# Point defects in crystals that contain tellurium: outward shift of the neighbours and maximum shift of a host atom

I calculated the outward shift of the neighbours and maximum shift of a host atom for 11 point defects in crystals that contain tellurium with MACE-MPA-0, using MACE, and list the results below.

| crystal | crystal structure | defect | mean outward shift of neighbours (Å) | max. shift of a host atom (Å) |
|---|---|---|---|---|
| InTe | – | In vacancy, sheet, cell of 35 atoms | -0.728 | 1.37 |
| Zn2CdTe3 | Cm | Cd vacancy (site 2 of 2), cell of 35 atoms | -0.255 | 0.33 |
| Cd6TeSe4S | P3m1 | Cd vacancy (site 3 of 6), cell of 35 atoms | -0.173 | 0.27 |
| Hg6TeSe5 | P3m1 | Hg vacancy (site 3 of 6), cell of 35 atoms | -0.133 | 0.28 |
| ZrHfTeS3 | – | S-on-Te antisite, sheet, cell of 36 atoms | -0.050 | 0.08 |
| LaBiTeO2 | I4mm | Bi-on-La antisite, cell of 25 atoms | -0.042 | 0.05 |
| Y8SbAs3Te4 | R-3m | Sb-on-Y antisite (next to 3 As and 3 Te), cell of 32 atoms | 0.084 | 0.20 |
| Ge2Sb2Te5 | Cm | Te vacancy (site 3 of 5), cell of 35 atoms | 0.132 | 0.45 |
| GeSnTeSe | R3m | Te-on-Sn antisite, cell of 28 atoms | 0.216 | 0.22 |
| HfTeSe | – | Te vacancy, sheet, cell of 35 atoms | 0.300 | 0.30 |
| Zr2TeSeS2 | – | S vacancy (site 2 of 2), sheet, cell of 35 atoms | 0.397 | 0.42 |

I find the largest value of outward shift of the neighbours for the S vacancy in Zr2TeSeS2, 0.397 Å, and the smallest for the In vacancy in InTe, -0.728 Å. Sorting by outward shift of the neighbours does not bring the maximum shift of a host atom into any clear order.